# Crystals of four elements: minimum direct gap and effective electron mass

In this section we look at 18 crystals of four elements, whose minimum direct gap and effective electron mass were calculated with r2SCAN in VASP 6.6.1 and are given in the table below. The starting point for these calculations was a set of structures already relaxed with PBE.

| crystal | structure | minimum direct gap (eV) | electron mass (mₑ) |
|---|---|---|---|
| Al2GaSb2As | P3m1 | 0.45 | 0.070 |
| GeSnTeS | Cm | 0.57 | 0.209 |
| Ge3PbSe3S | R3m | 0.57 | 0.295 |
| AlGaPN | Pmc2_1 | 1.24 | 0.230 |
| AlBSbAs | R3m | 1.32 | 0.332 |
| SiGePbO6 | P2 | 1.99 | 0.658 |
| ScInCdO4 | Imma | 2.44 | 0.284 |
| Ga2InBiO6 | R3 | 2.85 | 0.620 |
| KNaNb2O6 | R3m | 2.95 | 0.952 |
| KYHf2O6 | Fm-3m | 3.07 | 0.562 |
| ScAlIn2O6 | R3 | 3.37 | 0.343 |
| KScTi2O6 | Amm2 | 3.49 | 4.673 |
| KHf2BiO6 | Pmm2 | 3.64 | 1.236 |
| Mg2TiSiO6 | R3 | 3.88 | 2.323 |
| Ba2SrZr3O9 | Amm2 | 3.98 | 0.543 |
| Sr2ZrHfO6 | Amm2 | 4.43 | 0.603 |
| La2AlGaO6 | R-3 | 4.98 | 1.671 |
| Mg2ZrSiO6 | R3 | 5.26 | 1.201 |

On the whole, crystals with a larger minimum direct gap also tend to have a larger effective electron mass, although the trend is not without exceptions. ScAlIn2O6 is one case that doesn't fit. Its minimum direct gap of 3.37 eV is larger than the 1.99 eV of SiGePbO6. Its effective electron mass of 0.343 mₑ is smaller than the 0.658 mₑ of SiGePbO6. Splitting the table into the 13 crystals that contain oxygen and those that do not, we find mean values of the minimum direct gap of 3.56 eV and 0.83 eV respectively.